# Mean nearest-neighbour distance and surface energy in films with (001) faces that contain oxygen

I ran PET-OMat-S calculations in UPET on 13 films with (001) faces that contain oxygen to get their mean nearest-neighbour distance and surface energy. The table gives the results.

| crystal | crystal structure | film | mean nearest-neighbour distance (Å) | surface energy (J/m²) |
|---|---|---|---|---|
| NaClO4(001) | Cmcm | 10.7 Å | 1.62 | 0.12 |
| Ag4WO4(001) | I4/mmm | 4.8 Å | 2.12 | 0.23 |
| LiO2(001) | Pnnm | 3.9 Å | 1.56 | 0.31 |
| Sr2CrO4(001) | I4/mmm | 19.1 Å | 2.11 | 0.52 |
| Na2LiNi3O6(001) | P-1 | 12.4 Å | 1.99 | 0.58 |
| Sr2FeO3(001) | Immm | 12.4 Å | 2.19 | 0.58 |
| MgZnO2(001) | I4_1/amd | 10.6 Å | 2.13 | 0.69 |
| SrNiO2(001) | Cmcm | 7.4 Å | 2.05 | 0.90 |
| ZrTiO4(001) | P2/c | 7.6 Å | 1.94 | 0.96 |
| ZnWO4(001) | P2/c | 10.0 Å | 1.88 | 1.04 |
| ZrO2(001) | P2_1/c | 5.2 Å | 2.00 | 1.07 |
| SiO2(001) | P4_12_12 | 8.8 Å | 1.60 | 1.91 |
| RuO2(001) | rutile | 4.6 Å | 1.87 | 2.01 |

The highest surface energy here belongs to RuO2(001), at 2.01 J/m². At the other end is NaClO4(001), with 0.12 J/m². There is no clear tendency linking the mean nearest-neighbour distance to the surface energy among these crystals.